Using FLEUR MaX-R8.1 and LDA, we obtained the band gaps of 7 crystals that contain oxygen, listed in the table that follows. Before the calculations reported here, each structure was relaxed with rev-vdW-DF2. The mean atomic mass is not produced by the calculations but is fixed by the formula.

```
crystal,mean atomic mass (u),band gap (eV)
AlGaO3 (R3m),29,1.88
MgO (P4/mmm),20,1.80
TlAuO2 (P4mm),108,0.00
MgSnO3 (R3m),38,0.00
ZnO (rock salt),41,0.79
MgO (rock salt),20,4.59
PtTeO (P3m1),113,0.00
```

Splitting the table, we find a mean band gap of 2.13 eV for the 3 crystals that contain magnesium and of 0.67 eV for all others. As a rule, though not a strict one, the band gap decreases as the mean atomic mass increases. One departure concerns AlGaO3 and MgO (P4/mmm). With 29 u, AlGaO3 has a higher mean atomic mass than MgO (P4/mmm) with 20 u, but its band gap is larger: 1.88 eV compared with 1.80 eV.